Calculations with HSE06 in VASP provided the minimum direct gaps of 9 crystals that contain lead, which are presented in the following table. The calculations were performed on structures that had been relaxed with PBE beforehand. The mean atomic mass requires no calculation of the kind reported here, since it is fixed by the chemical formula.

| crystal | mean atomic mass (u) | minimum direct gap (eV) |
|---|---|---|
| HfTi2Pb3O9 (P4/mmm) | 69 | 2.90 |
| ZrAl2PbO6 (R32) | 45 | 4.09 |
| Sr2TiPbO6 (P4mm) | 53 | 2.49 |
| ZrHfPb2O6 (P4/mmm) | 78 | 3.52 |
| Ca2PbBr6 (P-3m1) | 85 | 4.38 |
| SrZr3Pb2O9 (P4/mmm) | 61 | 4.00 |
| SiPbB12 (P4/mmm) | 26 | 0.87 |
| PbAs2O6 (P-31m) | 50 | 3.80 |
| PbSe (wurtzite) | 143 | 1.76 |

Of all entries, Ca2PbBr6 has the largest minimum direct gap and SiPbB12 the smallest minimum direct gap, at 4.38 eV and 0.87 eV respectively. The data do not indicate a systematic dependence of the minimum direct gap on the mean atomic mass. Crystals that contain zirconium, 3 in number, show a mean minimum direct gap of 3.87 eV, while the others show 2.70 eV.